Calculated mean nearest-neighbour distance, formation energy and maximum atomic spin moment in crystals of space group Fm-3m

Each row holds one of 6 crystals of space group Fm-3m. The columns give mean nearest-neighbour distance, formation energy and maximum atomic spin moment. The values come from calculations with r2SCAN in GPAW.

| crystal | mean nearest-neighbour distance (Å) | formation energy (eV/atom) | max. spin moment of an atom (μB) |
|---|---|---|---|
| ZrVF6 | 2.0165 | -3.665 | 2.579 |
| In2Co6CN | 2.0765 | 0.025 | 1.215 |
| Rb2CoF6 | 2.1111 | -2.477 | 3.475 |
| Cs2CoF6 | 2.1517 | -2.497 | 3.473 |
| La2AlFeSe6 | 2.6617 | -1.172 | 3.573 |
| La2MnAlSe6 | 2.6632 | -1.299 | 3.731 |

Crystals with a larger maximum atomic spin moment mostly have a larger mean nearest-neighbour distance as well. The rule has exceptions. Compare ZrVF6 with In2Co6CN. The maximum atomic spin moment of ZrVF6 is larger: 2.579 μB against 1.215 μB. The mean nearest-neighbour distance of ZrVF6 is smaller: 2.0165 Å against 2.0765 Å. These results say nothing about whether each crystal can be synthesized. Some of the crystals exist only on paper.